## Maximum zone-centre phonon frequency without LO shift and mean nearest-neighbour distance in a set of crystals that contain ruthenium

The table covers 10 crystals that contain ruthenium. Its columns give the maximum zone-centre phonon frequency without LO shift and mean nearest-neighbour distance, computed with LDA in GPAW.

| crystal | max. phonon at Γ, no LO shift (cm⁻¹) | mean nearest-neighbour distance (Å) |
|---|---|---|
| NbRu (CsCl type) | 133 | 2.70 |
| RuW (P4/mmm) | 214 | 2.71 |
| ZrRuSb (half-Heusler) | 189 | 2.69 |
| TaRuW2 (F-43m) | 195 | 2.70 |
| Ti2CuRu (P4/mmm) | 328 | 2.61 |
| Ga2NiRu (P4/mmm) | 251 | 2.52 |
| CoRuSi2 (P4/mmm) | 474 | 2.42 |
| NbAlRu2 (P4/mmm) | 375 | 2.62 |
| Ti2RuMo (Heusler) | 278 | 2.65 |
| Al2CuRu (P4/mmm) | 418 | 2.54 |

Of all the crystals here, RuW has the largest mean nearest-neighbour distance: 2.71 Å. At the other end sits CoRuSi2, with 2.42 Å. Crystals with a larger mean nearest-neighbour distance tend to have a lower maximum zone-centre phonon frequency without LO shift. The rule is not strict. NbAlRu2 and Ga2NiRu break the pattern. With 2.62 Å against 2.52 Å, NbAlRu2 has the larger mean nearest-neighbour distance. Its maximum zone-centre phonon frequency without LO shift of 375 cm⁻¹ is higher than the 251 cm⁻¹ of Ga2NiRu.